**Memo on band gap and maximum atomic spin moment of crystals that contain hydrogen**

The table below lists the band gap and maximum atomic spin moment of 10 crystals that contain hydrogen, which I calculated with HSE06 in VASP. Structural relaxation was done separately, with PBE, before the calculations reported here. The mean atomic mass in the table is not a calculated result. It follows directly from the chemical formula.

| crystal | structure | band gap (eV) | max. spin moment of an atom (μB) | mean atomic mass (u) |
|---|---|---|---|---|
| LiTiPbH6 | F-43m | 0.00 | 0.287 | 29.78 |
| MnH4Cl2O2 | C2/m | 5.00 | 4.604 | 17.99 |
| NiH4BrClO2 | Cm | 3.74 | 1.687 | 23.34 |
| NdHS | P4/nmm | 0.45 | 2.846 | 59.10 |
| NiPdH4S2O10 | P-1 | 3.23 | 1.780 | 21.85 |
| PrH3O3 | P6_3/m | 4.57 | 1.899 | 27.42 |
| KVH3 | cubic perovskite | 4.22 | 2.677 | 18.61 |
| CaLiTiH6 | F-43m | 0.00 | 0.741 | 11.21 |
| BaLiTiH6 | F-43m | 0.00 | 0.788 | 22.02 |
| SrLiTiH6 | F-43m | 0.00 | 0.770 | 16.50 |

- Mean band gap: 0.00 eV for the 4 crystals that contain titanium, 3.54 eV for the others.
- I see a tendency for the maximum atomic spin moment to follow the band gap: where the band gap is larger, the maximum atomic spin moment is mostly larger too.
- Not every crystal fits. Compared with NdHS, NiH4BrClO2 has a larger band gap (3.74 eV versus 0.45 eV) but a smaller maximum atomic spin moment (1.687 μB versus 2.846 μB).

Some of these crystals exist only on paper, and calculations like these do not show which of them can be made.